GPAW calculations at the r2SCAN level supplied the density, mean nearest-neighbour distance and density of states near the Fermi level of the 11 crystals of space group Pmma collected here. The mean atomic mass is not a calculated result. It follows directly from the chemical formula.

```
crystal  density (g/cm³)  mean atomic mass (u)  mean nearest-neighbour distance (Å)  DOS within 0.2 eV of the Fermi level (states/eV per atom)
PtW                 20.5                   189                                 2.74                                                        0.6
NbIr                14.8                   143                                 2.76                                                        0.9
NbPt                14.7                   144                                 2.79                                                        0.8
TaNbN2              11.8                    75                                 2.21                                                        0.2
AgMo                10.4                   102                                 2.67                                                        0.8
NbCd                 9.0                   103                                 2.81                                                        0.7
Pb2SO                8.9                   116                                 2.68                                                        0.0
TiPd                 8.3                    77                                 2.73                                                        1.0
Te                   6.5                   128                                 3.06                                                        0.5
Ti2SiGe              4.7                    49                                 2.60                                                        0.4
Si3C                 2.6                    24                                 2.00                                                        0.1
```

Si3C has the smallest mean nearest-neighbour distance in the set, 2.00 Å, while that of Te is the largest, at 3.06 Å. As a rule, though not without exceptions, the mean nearest-neighbour distance is larger where the mean atomic mass is higher. PtW and NbCd do not fit the pattern. The mean atomic mass of PtW, 189 u, is higher than that of NbCd, 103 u, but its mean nearest-neighbour distance is smaller: 2.74 Å versus 2.81 Å.